What you see in the table are the formation energy and mean nearest-neighbour distance of 10 crystals that contain molybdenum, calculated with SevenNet-l3i5 using SevenNet 0.13.0.

```
crystal,formation energy (eV/atom),mean nearest-neighbour distance (Å)
PtMo (P-3m1),0.05,2.78
NiMo (P4/mmm),-0.02,2.61
WMo2 (Fmmm),-0.02,2.74
Ga6FeMo (C2/m),-0.03,2.68
TaMo2C3 (P-6m2),-0.18,2.22
Cr3Mo4N7 (C2/m),-0.30,2.03
NbMoSiC (R3m),-0.38,2.28
FeWMoB2 (Cmmm),-0.42,2.13
HfNb2Mo2N5 (I4mm),-0.83,2.18
Ta5MoN6 (P-31m),-0.86,2.22
```

The formation energy is highest for PtMo (0.05 eV/atom) and lowest for Ta5MoN6 (-0.86 eV/atom). If you sort by mean nearest-neighbour distance, the formation energy tends to climb along with it. It is a tendency, not a strict rule. One pair that breaks the pattern is Ta5MoN6 and Cr3Mo4N7. The mean nearest-neighbour distance of Ta5MoN6 is 2.22 Å and that of Cr3Mo4N7 is 2.03 Å, yet the formation energy of Ta5MoN6, -0.86 eV/atom, is lower than the -0.30 eV/atom of Cr3Mo4N7.